## Density of states near the Fermi level and elastic constant C13 for crystals of space group P4/mmm that contain rhodium

For 7 crystals of space group P4/mmm that contain rhodium, the density of states near the Fermi level and elastic constant C13 below were calculated with r2SCAN using the unnamed code.

```
crystal	DOS within 0.2 eV of the Fermi level (states/eV per atom)	C13 (GPa)
AgRh3	0.98	156
Al5RhMo2	0.70	112
Cu2AgRh	0.59	158
Al2PtRh	0.38	159
Al2RhMo	0.53	137
Al4Ni3Rh	0.50	159
Al5RhW2	0.59	114
```

Where the density of states near the Fermi level is higher, the elastic constant C13 is mostly lower. AgRh3 is an exception: its density of states near the Fermi level is higher than that of Al5RhW2 (0.98 states/eV per atom against 0.59 states/eV per atom), yet its elastic constant C13 is higher (156 GPa against 114 GPa).